For 8 crystals of space group P-3m1 that contain boron, the lattice parameter a, formation energy and density given below were calculated at the PBEsol level using Quantum ESPRESSO 7.5. The mean atomic mass column follows from the formulas and is not an outcome of the calculations.

```
crystal    a (Å)  formation energy (eV/atom)  density (g/cm³)  mean atomic mass (u)
B2PN        2.61                        1.00              3.6                    17
Sc2BN3      2.99                       -0.94              4.3                    24
LiCuSi2B2   3.41                        0.14              3.4                    25
LiAgSi2B2   3.42                        0.15              4.1                    32
Ti4BS2N     3.19                       -1.50              4.7                    35
LiAuSi2B2   3.44                        0.18              6.0                    47
SrHfB2C2    2.95                       -0.23              8.5                    52
Hf4BS2N     3.38                       -1.51             11.4                   100
```

- In general, the density is higher where the mean atomic mass is higher, although the trend is not strict.
- The tendency does not hold for LiCuSi2B2 and B2PN. Although LiCuSi2B2 has a higher mean atomic mass (25 u, against 17 u for B2PN), its density of 3.4 g/cm³ is lower than the 3.6 g/cm³ of B2PN.
- The lower density of LiCuSi2B2 relative to B2PN arises despite its heavier atoms. The explanation lies wholly in the space each atom occupies: 12.0 Å³ for LiCuSi2B2 and 7.6 Å³ for B2PN.